For 9 crystals of three elements I calculated the density and volume per atom with PBE, running the calculations in VASP. The results are in the table that follows. Unlike the other columns, the mean atomic mass follows from the formula alone.

<table>
<tr><th>crystal</th><th>structure</th><th>density (g/cm³)</th><th>mean atomic mass (u)</th><th>volume per atom (Å³)</th></tr>
<tr><td>MgCd3Se3</td><td>P4/mmm</td><td>5.6</td><td>85.5</td><td>25.4</td></tr>
<tr><td>Ti2OsB2</td><td>P4/mmm</td><td>5.5</td><td>61.5</td><td>18.6</td></tr>
<tr><td>MnCuO2</td><td>C2/m</td><td>5.3</td><td>37.6</td><td>11.9</td></tr>
<tr><td>InB3As4</td><td>Amm2</td><td>5.2</td><td>55.9</td><td>17.7</td></tr>
<tr><td>LiNb3P</td><td>Pm-3m</td><td>5.2</td><td>63.3</td><td>20.2</td></tr>
<tr><td>CaCrSe3</td><td>P6_3/mmc</td><td>4.8</td><td>65.8</td><td>23.0</td></tr>
<tr><td>Nb2AlB5</td><td>P-3m1</td><td>4.4</td><td>33.4</td><td>12.7</td></tr>
<tr><td>K2ZrO2</td><td>Immm</td><td>2.1</td><td>40.3</td><td>32.2</td></tr>
<tr><td>Li2AlO</td><td>P3m1</td><td>1.8</td><td>14.2</td><td>12.9</td></tr>
</table>

The volume per atom ranges from 11.9 Å³ for MnCuO2 to 32.2 Å³ for K2ZrO2. On the whole, the volume per atom is larger where the mean atomic mass is higher, though not in every case.

Compare LiNb3P with K2ZrO2. Although LiNb3P has the higher mean atomic mass, 63.3 u against 40.3 u, its volume per atom of 20.2 Å³ is smaller than that of K2ZrO2, 32.2 Å³. The tendency is likewise broken by MnCuO2 and Li2AlO: the mean atomic mass is higher for MnCuO2 (37.6 u) than for Li2AlO (14.2 u), but the volume per atom is smaller for MnCuO2 (11.9 Å³) than for Li2AlO (12.9 Å³).